This table holds calculated volume per atom and density for 8 crystals of space group I4/mcm. The method is AM05, the program SIESTA. The formula alone fixes the mean atomic mass, so it is not a result of the calculations.

```
crystal  volume per atom (Å³)  mean atomic mass (u)  density (g/cm³)
SnPbO3                 13.806                    75             8.99
Cd2Au                  20.317                   141            11.49
BaZrO3                 14.748                    55             6.23
SrZrO3                 13.844                    45             5.44
V5SiB2                 10.947                    38             5.77
Mo5Si3                 14.043                    71             8.34
CaSnO3                 12.830                    41             5.35
ZnPbTe2                27.858                   132             7.86
```

Of all entries, ZnPbTe2 has the largest volume per atom (27.858 Å³) and V5SiB2 the smallest (10.947 Å³). The mean atomic mass mostly rises with the volume per atom: a larger volume per atom tends to mean a higher mean atomic mass. Compare BaZrO3 with SnPbO3: volume per atom 14.748 Å³ against 13.806 Å³, mean atomic mass 55 u against 75 u. The volume per atom of BaZrO3 is larger, and still its mean atomic mass is lower.